## Crystals of four elements and their minimum optical phonon frequency and elastic constant C44

The table below lists the minimum optical phonon frequency and elastic constant C44 of 9 crystals of four elements, as calculated with rigid-ion Morse in LAMMPS 22 Jul 2025. Unlike the other columns, the mean atomic mass is not calculated but taken from the formula.

\begin{tabular}{lrrrr}
\hline
crystal & structure & min. optical phonon at Γ (cm⁻¹) & C44 (GPa) & mean atomic mass (u) \\
\hline
Mg4SiGeO8 & F-43m & 215 & 102 & 23.3 \\
Mg2TiSiO6 & R3 & 201 & 56 & 22.1 \\
ZrTiNi2O6 & R3 & 158 & 57 & 35.2 \\
Ba2ZrTiO6 & P4/mmm & 105 & 101 & 51.0 \\
CrCuSn2O6 & R3 & 77 & 71 & 44.9 \\
MgZn3GeO6 & R3m & 60 & 43 & 35.4 \\
SiGeSn2O8 & I-4 & 45 & 31 & 38.8 \\
SrCaTi2O6 & Fm-3m & -96 & 124 & 31.9 \\
BaAl2SnO6 & P4/mmm & -141 & 89 & 40.6 \\
\hline
\end{tabular}

The elastic constant C44 does not follow the mean atomic mass in any evident way here. The highest elastic constant C44 is found for SrCaTi2O6 and the lowest for SiGeSn2O8. In the table of phonon frequencies, a negative value denotes an imaginary frequency. Its presence means that the structure is not stable in this form.